# Density of states near the Fermi level, change in volume per atom and distance to the site's neighbours of point defects in crystals that contain germanium

For 11 point defects in crystals that contain germanium, we calculated the density of states near the Fermi level, change in volume per atom and distance to the site's neighbours. The calculations used PBEsol and were carried out in VASP.

```
crystal      crystal structure                      defect  DOS within 0.4 eV of the Fermi level (states/eV per atom)  change in volume (%)  mean distance to neighbours (Å)
Si2GeSnC2                 P3m1   N-doped, cell of 24 atoms                                                       0.13                 −0.24                            2.080
Si5Ge3C2                   R3m   P-doped, cell of 30 atoms                                                       0.18                  4.23                            2.403
GeSn                      P3m1  Sb-doped, cell of 24 atoms                                                       0.18                  0.74                            2.775
Mo4SiGe7                    Pm                    7.14% Al                                                       0.19                  0.00                            2.605
Si4Ge3C                    R3m                      25% In                                                       0.20                  6.31                            2.637
Pd6Si2Ge                 P-62m  Al-doped, cell of 27 atoms                                                       0.25                  0.43                            2.617
GePb               zinc blende                      25% Al                                                       0.31                 −7.36                            2.516
Pt4SiGe3                    Pm                      25% Ag                                                       0.32                  3.26                            2.771
Ca2GeSn                   Amm2                    12.5% In                                                       0.44                  0.22                            2.744
Ti3NbSi2Ge2               Pmmm                      25% Al                                                       0.62                 −0.76                            2.794
Mn6Ni16Ge7               Fm-3m  Pb-doped, cell of 29 atoms                                                       0.67                  3.74                            2.446
```

Of all the crystals here, Si4Ge3C with 25% In has the largest change in volume per atom, at 6.31 %. GePb with 25% Al has the smallest, at −7.36 %. Knowing the change in volume per atom of a crystal here says little about its density of states near the Fermi level.